This table holds calculated values of electron affinity, ionisation energy and mean nearest-neighbour distance for 8 films with (11-20) faces. The calculations used PBEsol and were run in VASP 6.6.1.

```
crystal          crystal structure   film  electron affinity (eV)  ionisation energy (eV)  mean nearest-neighbour distance (Å)
Cs2O(11-20)                   R-3m  4.1 Å                    1.23                    2.15                                2.616
ZrSiC2(11-20)                 P3m1  6.6 Å                    3.70                    3.93                                1.942
GaInSb2(11-20)                P3m1  6.7 Å                    4.45                    4.92                                2.687
Zn5Te4Se(11-20)                R3m  6.4 Å                    3.77                    5.29                                2.531
Ga2SbP(11-20)                 P3m1  4.1 Å                    3.88                    5.37                                2.369
GaAlP2(11-20)                  R3m  7.7 Å                    4.37                    5.58                                2.332
ZnAlPS(11-20)                  R3m  5.7 Å                    4.58                    5.74                                2.286
CdZnS2(11-20)                  R3m  7.9 Å                    4.05                    6.04                                2.330
```

No crystal in the table exceeds the electron affinity of ZnAlPS(11-20), and none falls below that of Cs2O(11-20). In most pairs of crystals, the one with the higher ionisation energy also has the larger electron affinity. An exception appears between Ga2SbP(11-20) (ionisation energy 5.37 eV, electron affinity 3.88 eV) and GaInSb2(11-20) (ionisation energy 4.92 eV, electron affinity 4.45 eV). The ionisation energy is higher for Ga2SbP(11-20), but its electron affinity is smaller.